Table of band gap and energy above the bulk for sheets that contain bismuth

This table holds 16 sheets that contain bismuth. Each row gives the band gap and energy above the bulk, calculated with r2SCAN+D3(BJ) in VASP.

| crystal | form | band gap (eV) | energy above the bulk (J/m²) |
|---|---|---|---|
| Cu2Bi2SeSO2 | 2 layers | 0.00 | 2.57 |
| AgBiPCl | single layer | 0.50 | 0.92 |
| NbIr2BiS8 | 2 layers | 0.20 | 0.39 |
| BiSbTe3 | 3 layers | 0.61 | 0.33 |
| BiSbSe3 | single layer | 0.94 | 0.32 |
| In2BiSbTe6 | single layer | 0.47 | 0.32 |
| Bi2Sb4Te9 | 2 layers | 0.69 | 0.32 |
| Bi3SbTe3Se3 | single layer | 1.10 | 0.31 |
| Bi2S3 | 3 layers | 1.07 | 0.31 |
| BiSb5Te7Se2 | single layer | 0.83 | 0.30 |
| BiSb3Te6 | single layer | 0.99 | 0.30 |
| Bi2Sb2Te5Se | 3 layers | 0.50 | 0.30 |
| Bi3Se4 | 2 layers | 0.00 | 0.30 |
| AgBiP2Se6 | single layer | 1.86 | 0.29 |
| BiIO | 3 layers | 1.90 | 0.27 |
| BiSbS3 | single layer | 1.51 | 0.27 |

As a rule, a larger band gap comes with a lower energy above the bulk. The rule is a tendency, not a law. An exception is BiSbTe3 against Bi3Se4: BiSbTe3 has the larger band gap of the two (0.61 eV against 0.00 eV), yet its energy above the bulk of 0.33 J/m² is higher than that of Bi3Se4 (0.30 J/m²).